### Computed effective hole mass, effective electron mass and band gap: crystals of three elements

The effective hole mass, effective electron mass and band gap of 12 crystals of three elements in this table come from PBEsol+U calculations in VASP. The structures used here are PBEsol relaxations.

| crystal | hole mass (mₑ) | electron mass (mₑ) | band gap (eV) |
|---|---|---|---|
| LiCrO2 (C2/m) | 2.3 | 1.764 | 2.88 |
| NaCrO2 (C2/m) | 2.2 | 1.013 | 2.73 |
| CdTiO3 (Imma) | 1.7 | 0.440 | 2.36 |
| Cu2AuCl3 (Cmc2_1) | 1.1 | 0.345 | 0.72 |
| MgTiO3 (Imma) | 1.0 | 0.937 | 2.53 |
| Sc3NO3 (R-3m) | 0.8 | 0.616 | 1.83 |
| MgAl2Se4 (spinel) | 0.6 | 0.355 | 1.69 |
| CrAuO2 (C2/m) | 0.4 | 0.795 | 1.03 |
| Zn7Se2S5 (I-4m2) | 0.4 | 0.168 | 2.15 |
| Cu4I3Br (P-43m) | 0.4 | 0.183 | 1.71 |
| LiCuS (P4_2/mmc) | 0.3 | 0.155 | 1.08 |
| Zn5Te4Se (I-4) | 0.2 | 0.096 | 1.40 |

The largest effective electron mass belongs to LiCrO2 (1.764 mₑ), the smallest to Zn5Te4Se (0.096 mₑ). A larger effective electron mass is mostly found in crystals whose effective hole mass is larger. An exception: Cu2AuCl3 has a larger effective hole mass than CrAuO2 (1.1 mₑ against 0.4 mₑ), while its effective electron mass is smaller (0.345 mₑ against 0.795 mₑ). Averaged over the 3 crystals that contain chromium, the effective electron mass is 1.191 mₑ. The remaining crystals average 0.366 mₑ.